For 9 crystals of three elements we calculated the transverse speed of sound, longitudinal speed of sound, mean nearest-neighbour distance and Poisson's ratio with MACE-MPA-0, using MACE, and the results are collected in the following table.

| crystal | transverse speed of sound (km/s) | longitudinal speed of sound (km/s) | mean nearest-neighbour distance (Å) | Poisson's ratio |
|---|---|---|---|---|
| Lu2Ge2O7 (Fd-3m) | 3.72 | 6.6 | 1.98 | 0.264 |
| HfTiN2 (P4/nmm) | 3.74 | 6.7 | 2.12 | 0.278 |
| Cr6SiAs (Pm-3) | 4.05 | 7.2 | 2.28 | 0.268 |
| V6NiSi (P-4m2) | 3.53 | 6.5 | 2.38 | 0.291 |
| Co4Ni3Mo (P-4m2) | 3.50 | 6.3 | 2.50 | 0.275 |
| In2AsP (R-3m) | 2.20 | 4.2 | 2.79 | 0.312 |
| PdPtTe2 (P-3m1) | 1.33 | 3.6 | 2.83 | 0.420 |
| AgAu3Pd4 (C2/m) | 1.74 | 3.7 | 2.85 | 0.362 |
| La2Se2S (P-6m2) | 1.72 | 3.9 | 2.92 | 0.376 |

The largest mean nearest-neighbour distance belongs to La2Se2S (2.92 Å). The smallest mean nearest-neighbour distance belongs to Lu2Ge2O7 (1.98 Å). Crystals with a larger mean nearest-neighbour distance mostly have a lower transverse speed of sound. Cr6SiAs and Lu2Ge2O7 go against this. Although Cr6SiAs has the larger mean nearest-neighbour distance of the two, 2.28 Å against 1.98 Å, its transverse speed of sound is higher, 4.05 km/s against 3.72 km/s.